## Calculated formation energy, volume per atom and band gap for crystals that contain oxygen

The following 7 crystals that contain oxygen were calculated with PBEsol in Quantum ESPRESSO 7.5. The table gives their formation energy, volume per atom and band gap. Unlike the other columns, the mean atomic mass follows from the formula alone.

| crystal | structure | formation energy (eV/atom) | volume per atom (Å³) | band gap (eV) | mean atomic mass (u) |
|---|---|---|---|---|---|
| TiSnO4 | P6_3mc | −2.1682 | 26.5 | 3.9 | 38 |
| Hf2N2O | I4/mmm | −2.3256 | 17.2 | 1.9 | 80 |
| In2SnO5 | Pnma | −1.5306 | 14.1 | 1.0 | 54 |
| VInO4 | Cmmm | −1.9469 | 11.2 | 0.6 | 38 |
| GaCd2AgO4 | Ama2 | −1.0577 | 14.8 | 0.0 | 58 |
| Cr2MoO9 | Cmmm | −1.5221 | 13.3 | 0.0 | 29 |
| Ir3RuO8 | R-3 | −0.8842 | 9.5 | 0.0 | 67 |

As a rule, the band gap rises as the volume per atom rises, although individual crystals deviate. The tendency does not hold for GaCd2AgO4 and VInO4. Although GaCd2AgO4 has a larger volume per atom (14.8 Å³ against 11.2 Å³), its band gap is smaller (0.0 eV against 0.6 eV). The volume per atom ranges from 9.5 Å³ for Ir3RuO8 to 26.5 Å³ for TiSnO4. Compared with measurement, band gaps from PBEsol are usually too small.